# Survey of crystals of four elements: minimum direct gap and mean nearest-neighbour distance

This table gives calculated minimum direct gap and mean nearest-neighbour distance for 14 crystals of four elements. The method is PBE, and the program is SIESTA 5.4.2. The mean atomic mass is not a calculated result. It follows directly from the formula.

```
crystal     structure  minimum direct gap (eV)  mean atomic mass (u)  mean nearest-neighbour distance (Å)
Na2MoSnO6         R-3                    2.136                  35.7                                2.036
Sr2CaMoO6       Fm-3m                    2.022                  40.7                                2.158
Y2Sc2InN5        C2/m                    1.292                  45.3                                2.300
Rb2TaNbO6        Pmm2                    2.433                  54.1                                2.106
Ba3SrNb2O9      P-3m1                    2.874                  55.3                                2.189
Cs2RbYF6        Fm-3m                    6.286                  55.4                                2.489
Al5Sb2As2P        R3m                    0.553                  55.9                                2.508
Mg2Cd2SeS3       P3m1                    1.279                  56.1                                2.543
AlGa2TlP4          Pm                    0.682                  61.8                                2.423
LaTa2AlS8          C2                    0.996                  65.4                                2.398
Cs2GaTlF6       Fm-3m                    5.147                  65.4                                2.302
Zn4Te2SeS         R3m                    0.512                  78.5                                2.488
LuGaAsP          Pmm2                    0.674                  87.6                                2.530
Cd5TeSe3S        Imm2                    0.501                  95.9                                2.663
```

Cd5TeSe3S has the largest mean nearest-neighbour distance in the table, 2.663 Å, and Na2MoSnO6 has the smallest, at 2.036 Å. As a rule, though not without exceptions, a higher mean atomic mass goes with a larger mean nearest-neighbour distance in this table. Cs2GaTlF6 and Cs2RbYF6 go against the tendency. With 65.4 u against 55.4 u, the mean atomic mass of Cs2GaTlF6 is higher, while its mean nearest-neighbour distance, 2.302 Å, is smaller than that of Cs2RbYF6, 2.489 Å.